Calculated density of states near the Fermi level, maximum atomic spin moment and degree of spin polarisation near the Fermi level of crystals that contain molybdenum

For this report I calculated the density of states near the Fermi level, maximum atomic spin moment and degree of spin polarisation near the Fermi level of 7 crystals that contain molybdenum, using revPBE in VASP, and the results are gathered in the table below. Prior to the calculations reported here, each structure was relaxed with PBE.

```
crystal             DOS within 0.2 eV of the Fermi level (states/eV per atom)  max. spin moment of an atom (μB)  degree of spin polarisation (%)
MnGa2Mo (P2_1/m)                                                         0.59                               2.7                              9.8
MnMoGe2 (P2_1)                                                           0.56                               2.7                              1.0
MnMoSi2 (P2_1)                                                           0.75                               1.9                              1.9
FeMoBiP (Pm)                                                             0.81                               1.4                              8.6
FeMoPbP (Pm)                                                             0.53                               1.1                             30.7
FeMoSbP (Pm)                                                             0.75                               1.1                             17.4
Ba2MoPbO6 (P4/mmm)                                                       0.36                               0.4                             60.0
```

Broadly speaking, the maximum atomic spin moment falls as the degree of spin polarisation near the Fermi level rises, though there are some exceptions. MnGa2Mo goes against this. Its degree of spin polarisation near the Fermi level is higher than that of MnMoSi2 (9.8 % against 1.9 %), yet its maximum atomic spin moment is larger (2.7 μB against 1.9 μB). For the 3 crystals that contain manganese, the average maximum atomic spin moment comes to 2.4 μB, against 1.0 μB for the remaining crystals.